Band gap and effective electron mass in a set of crystals of three elements

The table below gives the band gap and effective electron mass of 11 crystals of three elements, calculated with revPBE in SIESTA. Structural relaxation was done beforehand, with PBE. Mean atomic masses are derived from the formulas and are not outputs of the calculations.

| crystal | structure | mean atomic mass (u) | band gap (eV) | electron mass (mₑ) |
|---|---|---|---|---|
| Si7GeC8 | P3m1 | 22.8 | 1.893 | 0.35 |
| MgGeO3 | C2/m | 29.0 | 2.405 | 0.30 |
| MgGeO3 | C2/c | 29.0 | 2.557 | 0.36 |
| Si4SnC5 | Imm2 | 29.1 | 0.908 | 0.29 |
| YAlO3 | I4/mcm | 32.8 | 3.756 | 0.65 |
| Mg3ZnSe4 | Cmmm | 56.8 | 0.716 | 0.25 |
| ZrHf3O8 | P-1 | 62.9 | 4.407 | 0.95 |
| CaMnTe2 | C2/m | 87.6 | 0.910 | 0.57 |
| Cd5PbSe6 | P3m1 | 103.6 | 0.967 | 0.18 |
| CsRbI2 | R-3m | 118.0 | 4.136 | 0.35 |
| Pb5Te4S | I4/mmm | 157.8 | 0.583 | 0.20 |

As a rule, the effective electron mass is larger where the band gap is larger, though the trend is not strict. For MgGeO3 (C2/m) and CaMnTe2, the relation is reversed. The band gap of MgGeO3 (C2/m) is larger (2.405 eV against 0.910 eV), but its effective electron mass is smaller (0.30 mₑ against 0.57 mₑ). The 4 crystals that contain oxygen have a mean effective electron mass of 0.56 mₑ, while the others have a mean of 0.31 mₑ.

With revPBE, calculated band gaps tend to fall below measured values.